A table of maximum shift of a host atom and outward shift of the neighbours for zirconium vacancies

Calculated values of maximum shift of a host atom and outward shift of the neighbours for 9 zirconium vacancies are collected in the table. All calculations used PET-OMAD-S and were run in UPET.

| crystal | crystal structure | defect | max. shift of a host atom (Å) | mean outward shift of neighbours (Å) |
|---|---|---|---|---|
| ZrHfTiSe6 | – | Zr vacancy, sheet, cell of 35 atoms | 0.1 | -0.07 |
| ZrAl3 | I4/mmm | Zr vacancy, cell of 39 atoms | 0.2 | -0.07 |
| ZrAs2 | Pnma | Zr vacancy, cell of 23 atoms | 0.2 | -0.02 |
| ZrHf | WC type | Zr vacancy, +3% biaxial strain in the (0001) plane, cell of 35 atoms | 0.0 | -0.02 |
| ZrMo2 | cubic Laves | Zr vacancy, cell of 23 atoms | 0.0 | -0.01 |
| ZrTa2C3 | Immm | Zr vacancy, cell of 29 atoms | 0.1 | 0.00 |
| Zr3HfC4 | P4/mmm | Zr vacancy (site 2 of 2), cell of 31 atoms | 0.1 | 0.09 |
| Zr2Hf2N3 | R3m | Zr vacancy (site 2 of 2), cell of 27 atoms | 0.1 | 0.10 |
| Zr4WC5 | R-3m | Zr vacancy (site 2 of 2), cell of 29 atoms | 0.1 | 0.10 |

The 3 crystals that contain carbon have a mean outward shift of the neighbours of 0.06 Å, the others one of -0.02 Å. Between the outward shift of the neighbours and the maximum shift of a host atom of these crystals there is no clear connection.